Entries: 17 crystals of space group R-3m that contain oxygen. Columns: formation energy and band gap, as calculated with PBE in Quantum ESPRESSO 7.5. Unlike the other columns, the mean atomic mass needs no calculation: the formula fixes it.

| crystal | mean atomic mass (u) | formation energy (eV/atom) | band gap (eV) |
|---|---|---|---|
| RbLaO2 | 64 | -2.60 | 3.53 |
| Zr3Hf2O10 | 53 | -3.40 | 3.43 |
| Zr3HfO8 | 48 | -3.38 | 3.37 |
| LaAgO2 | 70 | -2.20 | 2.90 |
| Al2O3 | 20 | -2.40 | 2.78 |
| NaLi7O4 | 11 | -1.50 | 2.25 |
| Mg8ZnCdO10 | 27 | -2.36 | 2.25 |
| Mg2GaIn3O8 | 42 | -1.91 | 1.90 |
| GaIn3Cd2O8 | 55 | -1.48 | 0.97 |
| Li2NbCr3O8 | 28 | -2.20 | 0.32 |
| Rb2O | 62 | -0.91 | 0.21 |
| ZnCoO2 | 39 | -0.89 | 0.00 |
| Cr3Co2O5 | 35 | -0.94 | 0.00 |
| InAu3O2 | 123 | -0.15 | 0.00 |
| Mn3Co2O5 | 36 | -0.97 | 0.00 |
| Nb2CO | 53 | -1.20 | 0.00 |
| YMn2O4 | 38 | -2.14 | 0.00 |

Mean band gap: 0.00 eV for the 3 crystals that contain cobalt, 1.71 eV for the rest. As a rule, though not without exceptions, a crystal with a higher formation energy has a smaller band gap. NaLi7O4 and Li2NbCr3O8 run against this: NaLi7O4 has the higher formation energy (-1.50 eV/atom against -2.20 eV/atom), yet its band gap is larger, 2.25 eV against 0.32 eV. Likewise, Rb2O has a higher formation energy than YMn2O4 (-0.91 eV/atom against -2.14 eV/atom) while its band gap (0.21 eV) is larger than that of YMn2O4 (0.00 eV).